The table lists the lattice parameter a, maximum zone-centre phonon frequency without LO shift and density of 8 crystals of space group P4mm that contain phosphorus, which we calculate with SevenNet-l3i5 in SevenNet. The column of mean atomic masses needs no calculation, since the formula fixes it.

```
crystal     a (Å)  mean atomic mass (u)  max. phonon at Γ, no LO shift (cm⁻¹)  density (g/cm³)
EuPd2AsP   4.1927                 94.14                                   291              8.4
BaPd2AsP   4.3307                 91.21                                   244              6.8
CaPd2AsP   4.1694                 71.76                                   329              6.5
Zn2Ni2AsP  3.5011                 59.01                                   280              7.2
Mn2Cu2AsP  3.5404                 57.14                                   347              7.3
Ba2VPN4    3.9306                 51.58                                   738              5.5
TaNb2PO10  5.0661                 39.84                                  1035              3.9
CuPO2      3.8602                 31.63                                   500              5.2
```

TaNb2PO10 has the highest maximum zone-centre phonon frequency without LO shift in the table, 1035 cm⁻¹, and BaPd2AsP has the lowest maximum zone-centre phonon frequency without LO shift, 244 cm⁻¹. As a tendency, the table pairs a higher maximum zone-centre phonon frequency without LO shift with a lower mean atomic mass. The tendency does not hold for EuPd2AsP and BaPd2AsP. Although EuPd2AsP has the higher maximum zone-centre phonon frequency without LO shift of the two, 291 cm⁻¹ against 244 cm⁻¹, its mean atomic mass of 94.14 u is higher than the 91.21 u of BaPd2AsP. The 5 crystals that contain arsenic have a mean maximum zone-centre phonon frequency without LO shift of 298 cm⁻¹, the others one of 758 cm⁻¹.